The following 15 crystals of space group P6_3/mmc that contain silver are shown with density of states near the Fermi level and mean nearest-neighbour distance. The calculations used PBEsol and were run in VASP.

| crystal | DOS within 0.2 eV of the Fermi level (states/eV per atom) | mean nearest-neighbour distance (Å) |
|---|---|---|
| AgGeB | 0.16 | 2.3192 |
| InAgAu | 0.22 | 2.7696 |
| AgPbB | 0.22 | 2.5604 |
| CdAg3 | 0.23 | 2.8826 |
| ZnAg3 | 0.24 | 2.8017 |
| AgAu2 | 0.25 | 2.7043 |
| Ag3Sn | 0.26 | 2.9205 |
| Ag | 0.27 | 2.8622 |
| Ag3Pt | 0.29 | 2.8116 |
| Ag2SiPb | 0.34 | 2.8018 |
| Li3Ag | 0.36 | 2.7660 |
| InNiAg | 0.50 | 2.6492 |
| NiAgO2 | 0.58 | 1.9691 |
| CuAgN | 0.62 | 2.1760 |
| Ti3Ag | 1.62 | 2.8063 |

Of these crystals, Ag3Sn has the largest mean nearest-neighbour distance, at 2.9205 Å. NiAgO2 has the smallest mean nearest-neighbour distance, at 1.9691 Å. No clear link between density of states near the Fermi level and mean nearest-neighbour distance appears in these data.